**The maximum atomic spin moment and maximum gap near the Fermi level of fluorine vacancies**

Below, 9 fluorine vacancies are compared by their maximum atomic spin moment and maximum gap near the Fermi level, each calculated with HSE06@PBE as implemented in GPAW. The structures used here come from a prior relaxation with PBE.

```
crystal	crystal structure	defect	max. spin moment of an atom (μB)	max. gap near the Fermi level (eV)
KH3F4	R-3c	F vacancy (next to 3 H), cell of 31 atoms	0.061	6.372
BaLiGaF6	P312	F vacancy, cell of 26 atoms	0.280	4.758
LiPF6	R-3	F vacancy, +3% biaxial strain in the (0001) plane, cell of 31 atoms	0.298	4.282
PbClF	P4/nmm	F vacancy, cell of 23 atoms	0.070	3.108
Y2P3H6F3	P321	F vacancy, cell of 41 atoms	0.098	2.024
MgF2	Imma	F vacancy (3-fold site), cell of 23 atoms	0.034	6.415
BaSrF4	Pmn2_1	F vacancy (next to 3 Ba and 1 Sr), cell of 23 atoms	0.035	6.572
CaAlF5	C2/c	F vacancy (site 1 of 3), cell of 27 atoms	0.147	6.278
LiF	rock salt	F vacancy, cell of 31 atoms	0.025	7.023
```

Broadly, crystals with a larger maximum atomic spin moment tend to have a smaller maximum gap near the Fermi level. Not every crystal follows this pattern. Compare the F vacancy in BaLiGaF6 and the F vacancy in PbClF, whose maximum atomic spin moment values are 0.280 μB and 0.070 μB, respectively. Although the maximum atomic spin moment of the F vacancy in BaLiGaF6 is larger, its maximum gap near the Fermi level (4.758 eV) is larger than that of the F vacancy in PbClF (3.108 eV). The F vacancy in LiPF6 and the F vacancy in Y2P3H6F3 also go against the tendency. With 0.298 μB, the F vacancy in LiPF6 has the larger maximum atomic spin moment of the two (the F vacancy in Y2P3H6F3: 0.098 μB), but its maximum gap near the Fermi level of 4.282 eV is larger than the 2.024 eV found for the F vacancy in Y2P3H6F3.